Calculated band gaps of crystals that contain nitrogen

Listed in the table are the band gaps of 13 crystals that contain nitrogen, computed with SCAN using the VASP 6.6.1 code. Before these calculations, the structures had been relaxed with another method, PBE. Do not mistake the mean atomic mass for a computed property, because it comes straight from the formula of each crystal.

| crystal | mean atomic mass (u) | band gap (eV) |
|---|---|---|
| ZnSiN2 (Pna2_1) | 30.37 | 3.639 |
| ScAlGa2In2N6 (Cm) | 43.76 | 1.497 |
| ScGaN2 (Pmc2_1) | 35.67 | 2.706 |
| LaMoN3 (P4mm) | 55.38 | 0.000 |
| Al2Ga2AsN3 (R3m) | 38.79 | 0.000 |
| CdSiN2 (R3m) | 42.13 | 0.000 |
| Al2GaInN4 (P-42m) | 36.82 | 2.165 |
| LiZnN (half-Heusler) | 28.78 | 0.873 |
| Sc2GaIn3N6 (P4mm) | 49.01 | 0.373 |
| Li2AlAgN2 (Pmn2_1) | 29.46 | 0.633 |
| Si3N4 (Fd-3m) | 20.04 | 3.905 |
| AgSnN (P6_3mc) | 80.20 | 0.000 |
| AlGaIn2N4 (Cm) | 47.80 | 0.860 |

If you sort the table by mean atomic mass, you will find that a higher mean atomic mass generally means a smaller band gap. Look at ScAlGa2In2N6 and Li2AlAgN2 to see that the rule is not strict: ScAlGa2In2N6 has a higher mean atomic mass (43.76 u against 29.46 u), but a larger band gap (1.497 eV against 0.633 eV). Taking the mean band gap of the 3 crystals that contain silicon gives 2.515 eV, and the same mean for all the others gives 0.911 eV.